The table below lists the static permittivity and minimum direct gap of 10 crystals that contain thallium, calculated with PBE in Quantum ESPRESSO.

```
crystal	structure	static relative permittivity	minimum direct gap (eV)
ScTlS2	P6_3/mmc	29.95	1.7
VTl3Se4	I-43m	23.70	1.6
TlCl	rock salt	23.69	2.5
NbTl3Se4	I-43m	22.60	2.1
TlCl	Cmcm	21.22	2.6
NaTiTlF6	F-43m	9.89	3.8
TlF	zinc blende	8.38	3.2
TlCl	zinc blende	6.76	3.3
TlBr	zinc blende	6.63	3.1
TlI	zinc blende	6.49	2.8
```

For static permittivity, the extremes are ScTlS2 with 29.95 and TlI with 6.49. Crystals with a higher static permittivity mostly have a smaller minimum direct gap.

Compared with TlI, NaTiTlF6 has the higher static permittivity (9.89 against 6.49), but its minimum direct gap, 3.8 eV, is larger than the 2.8 eV of TlI. A close match in static permittivity does not mean a close match in minimum direct gap: VTl3Se4 and TlCl (rock salt) have 23.70 and 23.69, but 1.6 eV and 2.5 eV. For TlF 8.38, TlCl (zinc blende) 6.76, TlBr 6.63, TlI 6.49, which differ only in one element taken down a group, the static permittivity drops at each step.